The values below are change in volume per atom and maximum atomic spin moment of 12 point defects in crystals that contain oxygen, computed with HSE06 as implemented in the unnamed plane-wave code.

| crystal | crystal structure | defect | change in volume (%) | max. spin moment of an atom (μB) |
|---|---|---|---|---|
| Li2O | antifluorite | Cd-doped, cell of 48 atoms | 6.03 | 0.13 |
| Sc6TeO12 | R-3 | Ti-doped, cell of 38 atoms | −0.09 | 0.16 |
| CaO2 | C2/c | 12.5% Y | 0.27 | 0.23 |
| CaAl2O4 | P2_1/m | Hg-doped, cell of 56 atoms | 3.22 | 0.28 |
| SiO2 | P4_12_12 | 12.5% Nb | 10.31 | 0.45 |
| SrSc2O4 | Cmcm | K-doped, cell of 42 atoms | 0.67 | 0.47 |
| Ba2ZrO4 | I4/mmm | P-doped, cell of 35 atoms | 5.17 | 0.48 |
| SrHfO3 | I4/mcm | Sc-doped, cell of 30 atoms | −1.69 | 0.72 |
| GeO2 | P3_121 | Zn-doped, cell of 27 atoms | 3.48 | 0.80 |
| CoPtO2 | R-3m | Re-doped, cell of 28 atoms | 0.29 | 1.41 |
| Ba2LaRuO6 | P-1 | F-doped, cell of 40 atoms | 0.60 | 1.88 |
| BiFeO3 | R3c | P-doped, cell of 40 atoms | 1.22 | 4.08 |

The data give no sign of a clear connection between change in volume per atom and maximum atomic spin moment. Of all entries, SiO2 with 12.5% Nb has the largest change in volume per atom, 10.31 %, and Sc-doped SrHfO3 the smallest, −1.69 %.